Computed mean nearest-neighbour distance and surface energy across films that contain phosphorus

This table collects 13 films that contain phosphorus. Their mean nearest-neighbour distance and surface energy were calculated with the chgnet package at the CHGNet 0.3.0 level.

| crystal | crystal structure | film | mean nearest-neighbour distance (Å) | surface energy (J/m²) |
|---|---|---|---|---|
| MoP(11-20) | WC type | 11.2 Å | 2.4415 | 1.1 |
| Li3PS4(100) | I-42m | 8.3 Å | 2.1616 | 0.2 |
| In3SbP2(010) | Imm2 | 12.9 Å | 2.5898 | 0.2 |
| ErP(001) | rock salt | 5.6 Å | 2.7136 | 0.4 |
| NbCrP(001) | Pnma | 3.7 Å | 2.4275 | 1.6 |
| NbMnP(010) | Pnma | 5.4 Å | 2.3220 | 1.2 |
| In3AsP2(100) | Imm2 | 4.2 Å | 2.4999 | 0.2 |
| VP(10-10) | NiAs type | 8.1 Å | 2.3536 | 0.8 |
| WP2(110) | C2/m | 5.8 Å | 2.2923 | 0.4 |
| Al3AsP2(010) | Imm2 | 17.6 Å | 2.3720 | 0.5 |
| Nb2AsP(010) | Imm2 | 3.4 Å | 2.4467 | 1.4 |
| RuP2(110) | Pnnm | 7.7 Å | 2.2701 | 0.7 |
| CeRuPO(100) | P4/nmm | 4.0 Å | 2.2627 | 0.9 |

The 3 crystals that contain niobium have a mean surface energy of 1.4 J/m². The others average 0.5 J/m². We see no clear connection between surface energy and mean nearest-neighbour distance across these crystals.